Results for films with (010) faces: minimum direct gap, electron affinity and ionisation energy

Here we collect minimum direct gap, electron affinity and ionisation energy of 11 films with (010) faces, each value calculated with SCAN using VASP. The structures come from an earlier relaxation with r2SCAN, a different method from the one used here.

| crystal | crystal structure | film | minimum direct gap (eV) | electron affinity (eV) | ionisation energy (eV) |
|---|---|---|---|---|---|
| B3SbAs2(010) | Imm2 | 10.5 Å | 1.5 | 4.674 | 4.888 |
| Ta2O5(010) | Cmmm | 19.7 Å | 2.3 | 4.585 | 5.905 |
| TiO2(010) | Pbcn | 8.4 Å | 2.9 | 4.547 | 7.491 |
| Ga2InAs3(010) | Imm2 | 12.5 Å | 1.0 | 4.111 | 5.072 |
| AlIn2As2P(010) | Imm2 | 18.7 Å | 1.2 | 3.960 | 5.152 |
| Al6SbAs3P2(010) | Cm | 18.2 Å | 1.7 | 3.719 | 5.331 |
| Ag4TeSe(010) | Pc | 4.3 Å | 1.6 | 3.705 | 5.242 |
| LiGaO2(010) | Pna2_1 | 9.6 Å | 3.3 | 3.511 | 6.771 |
| CaCd2C3N6(010) | C2/m | 10.7 Å | 3.1 | 2.669 | 5.513 |
| NaHO(010) | P2_1/m | 8.4 Å | 3.2 | 1.251 | 4.480 |
| CaH2(010) | Pnma | 7.1 Å | 3.9 | 1.124 | 4.794 |

Among these crystals, CaH2(010) shows the largest minimum direct gap (3.9 eV), while Ga2InAs3(010) shows the smallest (1.0 eV). The minimum direct gap and the electron affinity tend to move in opposite directions: a larger minimum direct gap usually comes with a smaller electron affinity. Ta2O5(010) and AlIn2As2P(010) do not fit the tendency. With the larger minimum direct gap (2.3 eV against 1.2 eV), Ta2O5(010) still has the larger electron affinity (4.585 eV against 3.960 eV). We split the table: 4 crystals contain arsenic and average 1.4 eV for the minimum direct gap, the remaining ones 2.9 eV.